### Calculated minimum direct gap and effective electron mass of crystals that contain calcium

The entries in the table are the minimum direct gap and effective electron mass of 8 crystals that contain calcium, computed with MS2 in VASP. The atomic positions and cell shapes had already been relaxed with PBEsol before the present calculations. The mean atomic mass in the table is not a result of the calculations but follows directly from the chemical formula.

<table>
<tr><th>crystal</th><th>minimum direct gap (eV)</th><th>electron mass (mₑ)</th><th>mean atomic mass (u)</th></tr>
<tr><td>CaMoS4 (I4_1/a)</td><td>0.678</td><td>0.9</td><td>44</td></tr>
<tr><td>BaCaTi2O6 (I-42m)</td><td>2.358</td><td>1.2</td><td>37</td></tr>
<tr><td>BaCaHf2O6 (P4/mmm)</td><td>4.206</td><td>0.5</td><td>63</td></tr>
<tr><td>Ca2ZrTiO6 (P4mm)</td><td>3.473</td><td>0.8</td><td>32</td></tr>
<tr><td>CaFe2O4 (I4_1/amd)</td><td>1.294</td><td>2.4</td><td>31</td></tr>
<tr><td>Ca2MgHgI2N2 (Cmm2)</td><td>1.102</td><td>0.4</td><td>73</td></tr>
<tr><td>BaCaCu4O4 (I-4m2)</td><td>1.744</td><td>0.4</td><td>50</td></tr>
<tr><td>Ca2MgCdI2N2 (Cmm2)</td><td>0.870</td><td>0.3</td><td>62</td></tr>
</table>

The mean atomic mass and the effective electron mass run roughly against each other: a higher mean atomic mass usually comes with a smaller effective electron mass. The trend does not hold for BaCaHf2O6 and BaCaCu4O4. With 63 u, BaCaHf2O6 has the higher mean atomic mass (against 50 u for BaCaCu4O4), but its effective electron mass is larger: 0.5 mₑ against 0.4 mₑ. Of the crystals listed, CaFe2O4 has the largest effective electron mass, 2.4 mₑ, and Ca2MgCdI2N2 the smallest, 0.3 mₑ.